## Lattice parameters a for crystals of space group P3m1 that contain carbon

The data set covers 10 crystals of space group P3m1 that contain carbon. Their lattice parameters a are computed values, from AM05 calculations run in Quantum ESPRESSO. The column giving mean atomic mass is obtained from each formula and is not an outcome of the calculations.

```
crystal    a (Å)  mean atomic mass (u)
ZrSiC2    3.3688                  35.8
ZrGeC2    3.4413                  47.0
NbVC      2.9954                  52.0
NbMoCN    2.9001                  53.7
TaMoCN    2.9000                  75.7
TaMoCO    2.8772                  76.2
TaMoCS    3.0396                  80.2
TaMoAsC   3.0503                  91.0
NbWC      3.0733                  96.3
HfTa2CN2  3.1387                  96.7
```

Within this table, mean atomic mass and lattice parameter a show no clear relationship. Of the crystals in the table, 5 contain molybdenum. Their mean lattice parameter a is 2.9534 Å, whereas the others average 3.2035 Å.